Using SIESTA with LDA, I obtained the elastic constant C11, formation energy and density of 9 crystals of space group P-3m1 that contain sulfur, listed in the table below.

| crystal | C11 (GPa) | formation energy (eV/atom) | density (g/cm³) |
|---|---|---|---|
| ZrTiS4 | 148.5 | −1.6741 | 3.9 |
| BaNa2S2 | 72.6 | −1.7411 | 3.2 |
| K2BaS2 | 58.5 | −1.7405 | 3.1 |
| PtSn2S6 | 165.5 | −0.5347 | 5.8 |
| In2SeS | 73.3 | −0.5667 | 5.2 |
| ReSeS | 153.4 | −0.3925 | 9.4 |
| BaAg2S2 | 117.3 | −1.0685 | 6.2 |
| MoSeS | 218.5 | −0.9909 | 6.3 |
| PtSnS4 | 181.3 | −0.6435 | 6.4 |

As a rule, though with some exceptions, I find a higher formation energy for crystals whose density is higher. For BaAg2S2 and In2SeS, the trend is reversed: BaAg2S2 has the higher density of the two (6.2 g/cm³ and 5.2 g/cm³), but the formation energy of BaAg2S2 (−1.0685 eV/atom) is lower than that of In2SeS (−0.5667 eV/atom). I find a mean formation energy of −1.5167 eV/atom for the 3 crystals that contain barium, and −0.8004 eV/atom for the rest.